We calculate the mean nearest-neighbour distance, density and formation energy of 10 crystals of space group Amm2 that contain germanium with SevenNet-l3i5, using SevenNet, and collect the results in the table below.

| crystal | mean nearest-neighbour distance (Å) | density (g/cm³) | formation energy (eV/atom) |
|---|---|---|---|
| Ge7Sn | 2.52 | 5.192 | 0.0119 |
| Fe4Ge7Sn | 2.51 | 7.791 | -0.0595 |
| TaWSi3Ge | 2.68 | 9.888 | -0.2430 |
| Ni2Pt4Ge3 | 2.45 | 13.755 | -0.3393 |
| TaNb2Co3SiGe2 | 2.46 | 9.411 | -0.5008 |
| Ti2NiPd3Ge3 | 2.54 | 8.270 | -0.5455 |
| ZrGe2SnO6 | 2.04 | 5.218 | -1.6868 |
| ZrSiGe2O8 | 1.87 | 5.255 | -2.1380 |
| Zr2HfGeO8 | 1.97 | 6.775 | -2.8246 |
| ZrHf2GeO8 | 1.96 | 7.910 | -2.8818 |

In most cases, the crystal with the larger mean nearest-neighbour distance also has the higher formation energy. Compared with Ge7Sn, TaWSi3Ge has a larger mean nearest-neighbour distance (2.68 Å against 2.52 Å) but a lower formation energy (-0.2430 eV/atom against 0.0119 eV/atom), contrary to the trend. The largest mean nearest-neighbour distance belongs to TaWSi3Ge, with 2.68 Å. At the other end, the mean nearest-neighbour distance of ZrSiGe2O8 is smallest, with 1.87 Å.